We ran PBE calculations in GPAW 26.7.0 for 8 crystals of space group R-3m. The table gives the resulting density of states near the Fermi level, Poisson's ratio and Young's modulus for each of them.

```
crystal  DOS within 0.2 eV of the Fermi level (states/eV per atom)  Poisson's ratio  Young's modulus (GPa)
Hg2SeS                                                       0.466            0.373                   47.2
AlGa                                                         0.419            0.409                   34.0
AuPt                                                         0.603            0.390                  125.2
ZrHf                                                         1.530            0.323                  102.6
AgAu                                                         0.279            0.397                   70.5
AlNi                                                         0.406            0.312                  163.5
MgAl                                                         0.415            0.278                   70.7
ZrTaB2                                                       0.361            0.250                  304.7
```

The Poisson's ratio is highest for AlGa (0.409) and lowest for ZrTaB2 (0.250). The Poisson's ratio and the Young's modulus tend to move in opposite directions: where the Poisson's ratio is higher, the Young's modulus is usually lower. An exception: AuPt has a Poisson's ratio of 0.390 and MgAl one of 0.278, so the Poisson's ratio of AuPt is higher. Even so, the Young's modulus of AuPt (125.2 GPa) is higher than that of MgAl (70.7 GPa).